The 10 films with (110) faces in the table below are compared by their band gap, electron affinity and ionisation energy. Every entry is a calculated value, obtained with LDA as implemented in Quantum ESPRESSO 7.5. The geometries were not optimised in these calculations but taken from an earlier relaxation with PBEsol.

| crystal | crystal structure | film | band gap (eV) | electron affinity (eV) | ionisation energy (eV) |
|---|---|---|---|---|---|
| CsCl(110) | rock salt | 12.2 Å | 4.07 | 1.65 | 5.7 |
| LiI(110) | rock salt | 8.4 Å | 3.58 | 2.45 | 6.0 |
| NaSi2N3(110) | Cmc2_1 | 14.3 Å | 3.19 | 1.56 | 4.7 |
| SiGeO4(110) | I4_1md | 6.5 Å | 2.95 | 5.83 | 8.8 |
| TiO2(110) | rutile | 6.5 Å | 2.33 | 5.50 | 7.8 |
| Si(110) | diamond | 3.8 Å, H-capped | 2.04 | 3.19 | 5.2 |
| ZnSe(110) | zinc blende | 15.9 Å | 1.46 | 4.38 | 5.8 |
| CuCl(110) | zinc blende | 5.6 Å | 1.46 | 4.17 | 5.6 |
| InP(110) | zinc blende | 12.5 Å | 0.95 | 4.39 | 5.3 |
| SnO2(110) | rutile | 16.8 Å | 0.68 | 7.03 | 7.7 |

The largest band gap in the table belongs to CsCl(110) (4.07 eV), the smallest to SnO2(110) (0.68 eV). Crystals with a larger electron affinity tend, on the whole, to have a smaller band gap. The tendency does not hold everywhere. For SiGeO4(110), the electron affinity is 5.83 eV, above the 4.17 eV of CuCl(110), but the band gap of SiGeO4(110), 2.95 eV, is larger than that of CuCl(110), 1.46 eV.